# Crystals of space group R-3m and their Debye temperature, volume per atom and elastic constant C11

The following table gives Debye temperature, volume per atom and elastic constant C11 for 14 crystals of space group R-3m. Each value is a calculated one. The method is GFN1-xTB, and the program is tblite.

| crystal | elastic Debye temperature (K) | volume per atom (Å³) | C11 (GPa) |
|---|---|---|---|
| SiC4 | 1435 | 7.7 | 649.52 |
| TiSi5N8 | 1011 | 8.9 | 462.93 |
| HfSi5N8 | 829 | 9.4 | 435.31 |
| Ti4VC5 | 783 | 9.4 | 449.95 |
| Ti5C2N3 | 729 | 9.5 | 405.72 |
| ZrSi5N8 | 916 | 9.5 | 426.41 |
| Si5PbN8 | 816 | 9.8 | 422.14 |
| HfTi6C7 | 709 | 10.1 | 438.04 |
| BP | 946 | 12.1 | 325.65 |
| In4AsP3 | 326 | 19.8 | 159.69 |
| Cu2ICl | 251 | 20.5 | 110.09 |
| AlP | 412 | 22.8 | 83.20 |
| SiGe | 383 | 23.0 | 136.86 |
| InP | 237 | 27.7 | 66.71 |

In most cases, a higher elastic constant C11 comes with a smaller volume per atom. HfTi6C7 and Ti5C2N3 go against this trend. HfTi6C7 has the higher elastic constant C11 of the two, 438.04 GPa against 405.72 GPa. Yet its volume per atom is larger: 10.1 Å³ against 9.5 Å³.